The electron affinity, band gap and ionisation energy of 6 films that contain gallium were calculated with r2SCAN in VASP and are tabulated below. Structures had previously been relaxed with LDA.

```
crystal          crystal structure                     film  electron affinity (eV)  band gap (eV)  ionisation energy (eV)
GaIn2AsP2(010)                Imm2                   12.2 Å                    3.77          1.395                   5.167
GaInSb2(100)                Pmn2_1                    8.8 Å                    3.76          1.209                   4.972
AlGaO3(11-20)                  R3c                    9.7 Å                    4.36          2.987                   7.350
Ga2S3(110)                    Imm2                   13.7 Å                    3.90          2.815                   6.715
Ga3SbAs2(10-10)                  –  10 Å, Sb at the surface                    3.82          0.433                   4.257
AlGa2Sb3(11-20)               P3m1                    4.3 Å                    3.72          1.378                   5.103
```

The band gap ranges from 0.433 eV for Ga3SbAs2(10-10) to 2.987 eV for AlGaO3(11-20). The order by ionisation energy matches the order by band gap throughout.